### Films with (11-20) faces: work function and density of states near the Fermi level

Below are calculated work function and density of states near the Fermi level for 11 films with (11-20) faces. The values come from PBEsol calculations run in GPAW. Before these calculations, all structures were relaxed with PBE.

<table>
<tr><th>crystal</th><th>crystal structure</th><th>film</th><th>work function (eV)</th><th>DOS within 0.2 eV of the Fermi level (states/eV per atom)</th></tr>
<tr><td>CoCu(11-20)</td><td>WC type</td><td>3.7 Å</td><td>3.8</td><td>1.08</td></tr>
<tr><td>Co2PBr(11-20)</td><td>P-6m2</td><td>6.5 Å</td><td>4.8</td><td>0.97</td></tr>
<tr><td>TaC(11-20)</td><td>WC type</td><td>10.7 Å</td><td>4.2</td><td>0.61</td></tr>
<tr><td>MgPb(11-20)</td><td>R-3m</td><td>5.3 Å</td><td>3.8</td><td>0.48</td></tr>
<tr><td>HfSi(11-20)</td><td>NiAs type</td><td>13.1 Å</td><td>4.4</td><td>0.40</td></tr>
<tr><td>VB2(11-20)</td><td>P6/mmm</td><td>6.0 Å</td><td>5.4</td><td>0.34</td></tr>
<tr><td>CuAu(11-20)</td><td>WC type</td><td>8.6 Å</td><td>4.9</td><td>0.34</td></tr>
<tr><td>NbSiC2(11-20)</td><td>P3m1</td><td>8.0 Å</td><td>4.1</td><td>0.33</td></tr>
<tr><td>Cu(11-20)</td><td>hcp</td><td>6.4 Å</td><td>4.2</td><td>0.32</td></tr>
<tr><td>Ta5V2N7(11-20)</td><td>–</td><td>10 Å, V at the surface</td><td>4.1</td><td>0.29</td></tr>
<tr><td>Hg(11-20)</td><td>P6/mmm</td><td>11.2 Å</td><td>4.2</td><td>0.19</td></tr>
</table>

No systematic dependence of the work function on the density of states near the Fermi level is apparent.